The following table holds calculated values. It gives the band gap, mean nearest-neighbour distance and density for 6 crystals that contain tellurium. The calculations used r2SCAN+rVV10 in the unnamed code. The column for mean atomic mass needs no calculation. It is taken from the chemical formula.

| crystal | structure | band gap (eV) | mean nearest-neighbour distance (Å) | mean atomic mass (u) | density (g/cm³) |
|---|---|---|---|---|---|
| SnPbTeO2 | I4mm | 0.000 | 2.417 | 97.1 | 8.284 |
| MoTeSe | P-6m2 | 0.539 | 2.627 | 100.8 | 7.276 |
| V2W2Te3S5 | Cm | 0.000 | 2.445 | 84.4 | 6.850 |
| GeTe2 | CdI2 type | 0.000 | 2.896 | 109.3 | 6.669 |
| InBi2SbTe4S2 | Pm | 0.743 | 2.851 | 122.9 | 6.643 |
| Zn2Cd3Te5 | R3m | 1.219 | 2.720 | 110.6 | 5.749 |

The table shows a tendency. The mean atomic mass mostly grows with the band gap. MoTeSe and GeTe2 form an exception. MoTeSe has the larger band gap of the two, with 0.539 eV against 0.000 eV. Its mean atomic mass, however, is lower, with 100.8 u against 109.3 u.

These results say nothing about whether each crystal can be made. Some are known only from calculations.